Listed are 7 crystals of two elements with their elastic constant C11 and density of states near the Fermi level, all calculated with PBE as implemented in CP2K 2026.2.

| crystal | C11 (GPa) | DOS within 0.2 eV of the Fermi level (states/eV per atom) |
|---|---|---|
| HfRu (CsCl type) | 375 | 0.2 |
| Ge3C (P3m1) | 150 | 0.1 |
| Al3Mo (I4/mmm) | 160 | 0.8 |
| Co3Mo (Cu3Au type) | 398 | 0.7 |
| V2W (cubic Laves) | 373 | 0.5 |
| MgZr3 (Cu3Au type) | 119 | 1.1 |
| GeC (rock salt) | 246 | 0.4 |

Among these crystals, the highest density of states near the Fermi level belongs to MgZr3 and the lowest density of states near the Fermi level to Ge3C. Sorting by elastic constant C11 does not bring the densities of states near the Fermi level into any clear order.